Values of maximum atomic spin moment and gap between filled and empty levels in a set of point defects in crystals that contain germanium

Below are revPBE values of maximum atomic spin moment and gap between filled and empty levels for 6 point defects in crystals that contain germanium, all calculated with SIESTA 5.4.2. Before the property calculations, each structure was relaxed with PBE.

| crystal | crystal structure | defect | max. spin moment of an atom (μB) | gap between filled and empty levels (eV) |
|---|---|---|---|---|
| SiGeO4 | Cmmm | Fe-doped, cell of 24 atoms | 1.637 | 0.413 |
| Si3Ge3N8 | P-6 | C-doped, cell of 42 atoms | 0.732 | 0.784 |
| Al2Ga2GeO8 | Cm | Al vacancy (6-fold site), cell of 25 atoms | 0.684 | 0.075 |
| GeSnP4O14 | P1 | 25% Si | 0.286 | 0.000 |
| Ga4GeO8 | C2/m | Zn-doped, cell of 26 atoms | 0.181 | 0.000 |
| HfGeO4 | I4_1/a | Al-doped, cell of 24 atoms | 0.126 | 0.000 |

Crystals with a larger gap between filled and empty levels tend to have a larger maximum atomic spin moment as well. Compared with Fe-doped SiGeO4, C-doped Si3Ge3N8 has a larger gap between filled and empty levels (0.784 eV versus 0.413 eV) and yet a smaller maximum atomic spin moment (0.732 μB versus 1.637 μB).